**Calculated density and mean nearest-neighbour distance of crystals that contain silver**

Calculated density and mean nearest-neighbour distance (method MACE-MPA-0, code MACE) are tabulated for 16 crystals that contain silver. The column for mean atomic mass is derived from the formula alone.

```
crystal      structure  mean atomic mass (u)  density (g/cm³)  mean nearest-neighbour distance (Å)
AgTe              Pnma                 117.7             7.09                                 2.85
GdAl3Ag           I4mm                  69.2             5.73                                 2.66
LiZn2Ag        Heusler                  61.4             6.66                                 2.71
NaLiAg2O2         C2/c                  46.3             5.19                                 2.12
Al3Ag             Cmmm                  47.2             4.70                                 2.83
CuAgH2O2         P-4m2                  34.2             5.42                                 1.43
GaCd2AgO4          I-4                  58.3             6.20                                 2.03
AlAgO2          Pna2_1                  41.7             5.22                                 1.93
CaAgO2            Cmme                  45.0             5.41                                 2.23
Sc2CuAgO4         P2/m                  40.7             4.93                                 2.00
Li2AgBi          F-43m                  82.7             6.91                                 2.96
Hf4CuAg           C2/m                 147.6            12.44                                 2.90
CoCu2Ag2Rh3         P1                  88.8            10.31                                 2.58
Li4ZnGaAg2         R3m                  47.3             5.00                                 2.71
AgTe          wurtzite                 117.7             6.03                                 2.77
CuAg7O4           R-3m                  73.6             6.81                                 2.03
```

Of all entries, the mean nearest-neighbour distance is largest for Li2AgBi, at 2.96 Å, and smallest for CuAgH2O2, at 1.43 Å. A larger mean nearest-neighbour distance mostly goes with a higher mean atomic mass. Al3Ag and CoCu2Ag2Rh3 do not follow this: Al3Ag has the larger mean nearest-neighbour distance (2.83 Å against 2.58 Å), but its mean atomic mass is lower (47.2 u against 88.8 u). Li4ZnGaAg2 versus CuAg7O4 is a further counterexample: the mean nearest-neighbour distance is larger for Li4ZnGaAg2 (2.71 Å against 2.03 Å), whereas the mean atomic mass is lower for Li4ZnGaAg2 (47.3 u against 73.6 u). AgTe (Pnma) and Al3Ag are close in mean nearest-neighbour distance, at 2.85 Å and 2.83 Å, yet their mean atomic mass differs markedly, 117.7 u for AgTe (Pnma) and 47.2 u for Al3Ag.